# Comparing Fermi velocity, density of states near the Fermi level and formation energy across crystals that contain hydrogen

All of the numbers in the following table come from calculations with rev-vdW-DF2, run in CP2K. They give the Fermi velocity, density of states near the Fermi level and formation energy of 8 crystals that contain hydrogen.

\begin{tabular}{lrrr}
\hline
crystal & mean Fermi velocity (×10⁵ m/s) & DOS within 0.2 eV of the Fermi level (states/eV per atom) & formation energy (eV/atom) \\
\hline
TiH (P4\_2/mmc) & 2.47 & 0.6 & -0.38 \\
MoH (P4\_2/mmc) & 4.91 & 0.6 & 0.19 \\
ZrH (P4\_2/mmc) & 3.60 & 0.5 & -0.45 \\
SiH2Se (P4/mmm) & 6.78 & 0.3 & 0.25 \\
SiTeH2 (P4/mmm) & 9.23 & 0.3 & 0.27 \\
SnH (P4\_2/mmc) & 9.39 & 0.3 & 0.43 \\
ScH2 (fluorite) & 5.44 & 0.2 & -0.73 \\
SiH2S (P4/mmm) & 4.38 & 0.2 & 0.15 \\
\hline
\end{tabular}

As a rule of thumb for this table, a higher Fermi velocity mostly comes with a higher formation energy, even if not every pair of crystals follows it. The comparison of ScH2 with TiH goes against the trend. Although ScH2 has the higher Fermi velocity of the two, 5.44 ×10⁵ m/s rather than 2.47 ×10⁵ m/s, its formation energy is lower: −0.73 eV/atom against −0.38 eV/atom.